# Lattice parameter c and lattice parameter b of crystals of space group P2 that contain nitrogen

For 6 crystals of space group P2 that contain nitrogen, the table gives lattice parameter c and lattice parameter b as calculated with r2SCAN in the unnamed code. The mean atomic mass is not a result of the calculations but follows directly from the formula.

```
crystal       c (Å)  mean atomic mass (u)  b (Å)
Al2Ga2AsPN2   5.018                  40.9   4.99
Ta3Mo3CN5     6.405                  76.1   5.04
Ta3Mo3C4N2    6.411                  75.6   5.09
Ta3Mo3C5N     6.416                  75.4   5.12
Al2Ga2Sb2PN   5.640                  60.2   5.46
Y2Sc2AlIn3N8  5.646                  47.0   6.60
```

Looking at the lattice parameter c alone, the range runs from 5.018 Å for Al2Ga2AsPN2 to 6.416 Å for Ta3Mo3C5N. On the whole, the crystals with a larger lattice parameter c are also those with a higher mean atomic mass, with some exceptions.

Compare Ta3Mo3C5N with Ta3Mo3CN5: Ta3Mo3C5N has the larger lattice parameter c, 6.416 Å against 6.405 Å, and still its mean atomic mass (75.4 u) is lower than that of Ta3Mo3CN5 (76.1 u). For the 3 crystals that contain molybdenum, the mean lattice parameter c comes to 6.411 Å. The other crystals give a mean of 5.435 Å.